# Crystals with the bcc structure and their calculated lattice parameter a and Young's modulus

For 11 crystals with the bcc structure, the lattice parameter a and Young's modulus were calculated with PET-MAD-S 1.6, using UPET 0.3.1. The results are given in the table below.

```
crystal  a (Å)  Young's modulus (GPa)
Ba        5.01                  15.68
Tl        3.94                   8.97
Nb        3.32                  23.02
Ta        3.31                  98.62
Mg        3.56                  43.51
K         5.32                   3.35
Bi        3.96                  30.73
Cr        2.84                 292.62
Sr        4.81                  12.09
Sb        3.77                  41.69
V         3.00                  69.67
```

The Young's modulus ranges from 3.35 GPa for K to 292.62 GPa for Cr. In most cases, the crystals with a larger lattice parameter a are those with a lower Young's modulus. One exception concerns Ba and Tl. The lattice parameter a is larger for Ba (5.01 Å) than for Tl (3.94 Å), while the Young's modulus of Ba, at 15.68 GPa, is higher than that of Tl, at 8.97 GPa.